Each of the 8 films with (001) faces that contain molybdenum below appears with its work function, density of states near the Fermi level and surface energy, computed with PBE in GPAW.

| crystal | crystal structure | film | work function (eV) | DOS within 0.2 eV of the Fermi level (states/eV per atom) | surface energy (J/m²) |
|---|---|---|---|---|---|
| TiMo(001) | P2_1/m | 5.1 Å | 3.426 | 1.852 | 2.30 |
| Mo(001) | bcc | 11.1 Å | 3.889 | 0.997 | 3.27 |
| CoMoSi(001) | Pnma | 10.4 Å | 4.410 | 0.943 | 2.85 |
| MoAs(001) | Pnma | 9.7 Å | 3.542 | 0.774 | 1.95 |
| CoMo2S4(001) | C2/m | 10.8 Å | 5.159 | 0.757 | 1.77 |
| WMoC(001) | P2_1/c | 12.2 Å | 4.231 | 0.606 | 3.24 |
| MoO2(001) | P4_2/mnm | 8.0 Å | 4.039 | 0.599 | 1.23 |
| TaMoO4(001) | P2_1/c | 7.4 Å | 4.998 | 0.334 | 1.15 |

Among these crystals, the highest surface energy belongs to Mo(001), at 3.27 J/m², and the lowest to TaMoO4(001), at 1.15 J/m². Where the density of states near the Fermi level is higher, the surface energy is in most cases higher too. This does not hold for TiMo(001) and WMoC(001). The density of states near the Fermi level of TiMo(001) is higher (1.852 states/eV per atom against 0.606 states/eV per atom), while its surface energy is lower (2.30 J/m² against 3.24 J/m²).